Calculations with HSE06+D3(BJ)-ATM in the unnamed code were carried out for 10 crystals that contain silicon. The table lists the resulting minimum direct gaps. The crystal structures had been relaxed with PBEsol beforehand. No calculation was needed for the mean atomic mass, which followed from the formula.

| crystal | structure | minimum direct gap (eV) | mean atomic mass (u) |
|---|---|---|---|
| TiSiO4 | I4_1md | 3.4 | 23.32 |
| HfSiN2O | Cc | 5.0 | 50.12 |
| TiSiO4 | C2 | 5.7 | 23.32 |
| SiO2 | C222_1 | 7.4 | 20.03 |
| Si4GeC5 | R3m | 3.7 | 24.50 |
| W2MoSi6 | C222 | 1.0 | 70.24 |
| HfSi4C5 | R3m | 2.1 | 35.09 |
| TiSi2O6 | C2 | 6.1 | 22.23 |
| ZrSiN2O | Cc | 4.7 | 32.66 |
| SiGeO4 | I4_1md | 5.1 | 27.45 |

Crystals with a larger minimum direct gap generally had a lower mean atomic mass. The trend did not hold for HfSiN2O compared with TiSiO4 (I4_1md). Although HfSiN2O had the larger minimum direct gap (5.0 eV versus 3.4 eV), its mean atomic mass (50.12 u) was higher than that of TiSiO4 (I4_1md) (23.32 u). A mean minimum direct gap of 5.3 eV was found for the 7 crystals that contain oxygen, compared with 2.3 eV for the remainder.